**Crystals of space group C2/m and their volume per atom and Debye temperature**

Below are 11 crystals of space group C2/m. For each, the volume per atom and Debye temperature are given. The values come from SevenNet-0+D3(BJ) calculations in SevenNet.

| crystal | volume per atom (Å³) | elastic Debye temperature (K) |
|---|---|---|
| HfSiGe2O8 | 9.801 | 655.65 |
| MgSiO3 | 10.022 | 758.22 |
| Sc5AlN6 | 10.685 | 776.72 |
| AlInCu2O4 | 11.970 | 411.90 |
| La2ScAlO6 | 12.049 | 459.82 |
| ZnSnO3 | 12.902 | 432.22 |
| ScInCu2O4 | 13.354 | 332.43 |
| HfSnPb2O6 | 13.803 | 370.29 |
| Sr2SnPbO6 | 14.338 | 366.40 |
| Y2InCu3O6 | 14.912 | 251.31 |
| BaZr2O5 | 15.494 | 405.58 |

The volume per atom and the Debye temperature tend to move in opposite directions. A larger volume per atom usually comes with a lower Debye temperature. Not every pair fits. For BaZr2O5 the volume per atom is 15.494 Å³ and the Debye temperature is 405.58 K. For ScInCu2O4 they are 13.354 Å³ and 332.43 K. The Debye temperature of BaZr2O5 is higher, although its volume per atom is larger. Crystals that contain indium: 3 entries, mean Debye temperature 331.88 K. All others: mean Debye temperature 528.11 K.